Computed values of band gaps for crystals that contain nitrogen

The following table contains calculated band gaps for 17 crystals that contain nitrogen. The calculations used PBE0 as implemented in VASP. The structures used here had been relaxed previously with a separate method, LDA. Values of the mean atomic mass were not calculated but follow from the composition stated in the formula.

| crystal | structure | band gap (eV) | mean atomic mass (u) |
|---|---|---|---|
| Sc3AlN4 | Cmmm | 1.9 | 27.2 |
| Ge5SnN8 | R-3m | 3.6 | 42.4 |
| GaInN2 | P3m1 | 2.1 | 53.1 |
| GaN | wurtzite | 4.1 | 41.9 |
| HfGe5N8 | R-3m | 3.2 | 46.7 |
| Sc3InN4 | Cmmm | 2.5 | 38.2 |
| YScGa2N4 | P2/m | 3.3 | 41.2 |
| InBN2 | P3m1 | 2.2 | 38.4 |
| Al6SbAs3N2 | P3m1 | 0.0 | 44.7 |
| AlN | wurtzite | 6.5 | 20.5 |
| ZrGe5N8 | R-3m | 3.1 | 40.5 |
| AlIn3B2N6 | P31m | 2.8 | 39.8 |
| YScGaInN4 | P2/m | 3.5 | 46.8 |
| Ge3N4 | P31c | 4.7 | 39.1 |
| ScN | P6_3/mmc | 2.1 | 29.5 |
| ScInN2 | P3m1 | 3.0 | 46.9 |
| Mg2SiGeN4 | Pc | 5.8 | 25.7 |

Of the crystals listed, AlN has the largest band gap (6.5 eV) and Al6SbAs3N2 the smallest (0.0 eV). For these crystals, the band gap and the mean atomic mass appear unrelated.